# Calculated minimum direct gap and ionisation energy of films with (010) faces that contain selenium

What follows is a table of 16 films with (010) faces that contain selenium with their minimum direct gap and ionisation energy, each value calculated with HSE06@PBE in GPAW 26.7.0. Before these calculations, the structures were relaxed with PBEsol.

```
crystal             crystal structure                    film  minimum direct gap (eV)  ionisation energy (eV)
Ge2SnTe2Se(010)                    Cm                  10.4 Å                      0.9                   4.697
Ge3Sn3Te3SeS2(010)                 Cm                   6.2 Å                      0.9                   4.711
NaLiSb2Se4(010)                    Cm                   5.7 Å                      1.1                   5.175
Ge4Te2SeS(010)                     Cm                   8.0 Å                      1.2                   4.889
Ag2Se(010)                       Cmcm                  15.5 Å                      1.6                   5.819
BiSbTe2Se(010)                     Cm                   4.2 Å                      1.8                   5.186
Bi2Se3(010)                      Pnma                   6.2 Å                      1.9                   5.333
Cd3Se2S(010)                     Imm2                  12.7 Å                      2.1                   6.349
Ga2Se3(010)                        Cc                  17.5 Å                      2.2                   5.899
Cd3TeSeS(010)                      Cm                   6.5 Å                      2.4                   6.077
ZnCd2SeS2(010)                   Imm2                   6.1 Å                      2.6                   6.150
Pb3Se2C3O7(010)                     –  8 Å, Se at the surface                      2.7                   5.667
Ga2SeS2(010)                       Cc                   6.6 Å                      2.9                   6.519
ZnBe2CdTe3Se(010)                  Cm                   8.2 Å                      3.0                   5.959
NaLiY2Se4(010)                   C2/m                   4.1 Å                      3.8                   6.094
BaSeO3(010)                    P2_1/m                   8.5 Å                      5.0                   6.985
```

The ionisation energy and the minimum direct gap broadly go together here, so that a higher ionisation energy usually comes with a larger minimum direct gap. Not every pair fits, though. Cd3Se2S(010) has an ionisation energy of 6.349 eV and Pb3Se2C3O7(010) one of 5.667 eV, so Cd3Se2S(010) is the one with the higher ionisation energy, and still its minimum direct gap of 2.1 eV is smaller than the 2.7 eV of Pb3Se2C3O7(010). BaSeO3(010) comes out with the highest ionisation energy in the table (6.985 eV), and Ge2SnTe2Se(010) with the lowest ionisation energy (4.697 eV). The 3 crystals that contain germanium have a mean ionisation energy of 4.766 eV, while the others average 5.939 eV.